**Crystals of four elements: band gap, volume per atom and density**

Below, 16 crystals of four elements are compared by their band gap, volume per atom and density. Every entry is a calculated result, obtained with r2SCAN in VASP.

| crystal | band gap (eV) | volume per atom (Å³) | density (g/cm³) |
|---|---|---|---|
| Ca6As3Br2Cl (P31m) | 2.2 | 31.2 | 2.928 |
| FeH2SO5 (C2/c) | 1.1 | 10.0 | 3.125 |
| CsPbBrCl2 (P4/mmm) | 2.1 | 38.3 | 4.254 |
| Mg2Ti3GaO8 (R-3m) | 0.0 | 10.9 | 4.262 |
| ZrSi5Ge3C3 (P3m1) | 0.0 | 14.9 | 4.500 |
| Y2AsPO8 (I-4m2) | 5.1 | 12.6 | 4.533 |
| NaLiTa2S6 (Cmmm) | 0.0 | 20.3 | 4.772 |
| K3NaAg8S6 (Cm) | 0.3 | 22.3 | 4.943 |
| TiNbAlC (P-3m1) | 0.0 | 14.2 | 5.248 |
| ZrTi2GeO8 (I-42m) | 3.1 | 10.2 | 5.280 |
| GaIn2Sb2As (P3m1) | 0.0 | 30.9 | 5.533 |
| La3ScAl4O12 (Im-3m) | 2.8 | 10.5 | 6.031 |
| Sc2AlIn3N6 (Fmmm) | 1.3 | 11.6 | 6.479 |
| La10Sn6ICl (P-31m) | 0.0 | 32.1 | 6.497 |
| SrPb2TeO6 (Fm-3m) | 2.6 | 15.3 | 7.899 |
| LaTaPb2O6 (P4/mmm) | 0.3 | 16.2 | 8.509 |

The density does not follow the volume per atom in any evident way. The mean atomic mass divided by the volume per atom gives the density. If the mass is in u and the volume in Å³, the quotient is multiplied by 1.6605. The result is then in g/cm³. A mean density of 7.012 g/cm³ is found for the 3 crystals that contain lanthanum. The rest of the table gives a mean of 4.904 g/cm³. The density ranges from 2.928 g/cm³ for Ca6As3Br2Cl to 8.509 g/cm³ for LaTaPb2O6. The volume per atom hardly separates Ca6As3Br2Cl (31.2 Å³) from GaIn2Sb2As (30.9 Å³). The density does, with 2.928 g/cm³ against 5.533 g/cm³.